The following table presents the electron affinity, ionisation energy and minimum direct gap of 11 films with (11-20) faces that contain arsenic, as calculated with r2SCAN using the unnamed code. The atomic positions and cell shapes were taken from earlier relaxations carried out with PBEsol.

<table>
<tr><th>crystal</th><th>crystal structure</th><th>film</th><th>electron affinity (eV)</th><th>ionisation energy (eV)</th><th>minimum direct gap (eV)</th></tr>
<tr><td>Ga5AsP4(11-20)</td><td>R3m</td><td>3.9 Å</td><td>3.68</td><td>5.7</td><td>2.31</td></tr>
<tr><td>In2SbAs(11-20)</td><td>R3m</td><td>4.5 Å</td><td>3.58</td><td>5.1</td><td>1.80</td></tr>
<tr><td>In2AsN(11-20)</td><td>R3m</td><td>3.9 Å</td><td>3.82</td><td>5.4</td><td>1.79</td></tr>
<tr><td>Al3Ga2SbAs4(11-20)</td><td>R3m</td><td>8.1 Å</td><td>4.12</td><td>5.3</td><td>1.54</td></tr>
<tr><td>Al2InAsP2(11-20)</td><td>P3m1</td><td>10.0 Å</td><td>4.40</td><td>5.7</td><td>1.50</td></tr>
<tr><td>GaInAs2(11-20)</td><td>R3m</td><td>8.3 Å</td><td>3.82</td><td>5.2</td><td>1.39</td></tr>
<tr><td>In2AsP(11-20)</td><td>R3m</td><td>6.3 Å</td><td>4.52</td><td>5.3</td><td>1.08</td></tr>
<tr><td>GaIn2As3(11-20)</td><td>P3m1</td><td>6.3 Å</td><td>4.55</td><td>5.2</td><td>0.99</td></tr>
<tr><td>In4As2PN(11-20)</td><td>R3m</td><td>8.1 Å</td><td>4.41</td><td>5.3</td><td>0.92</td></tr>
<tr><td>Ga4InAs5(11-20)</td><td>R3m</td><td>6.1 Å</td><td>4.71</td><td>5.2</td><td>0.82</td></tr>
<tr><td>Ga4SbAsP2(11-20)</td><td>R3m</td><td>6.0 Å</td><td>4.85</td><td>5.3</td><td>0.53</td></tr>
</table>

As a rule, though with some deviations, the crystals whose minimum direct gap is larger are those whose electron affinity is smaller. One deviation concerns Al3Ga2SbAs4(11-20) and GaInAs2(11-20). The minimum direct gap is larger for Al3Ga2SbAs4(11-20), at 1.54 eV against 1.39 eV, but the electron affinity of Al3Ga2SbAs4(11-20), 4.12 eV, is larger than that of GaInAs2(11-20), 3.82 eV. Of all the entries, Ga5AsP4(11-20) shows the largest minimum direct gap (2.31 eV), while Ga4SbAsP2(11-20) shows the smallest minimum direct gap (0.53 eV).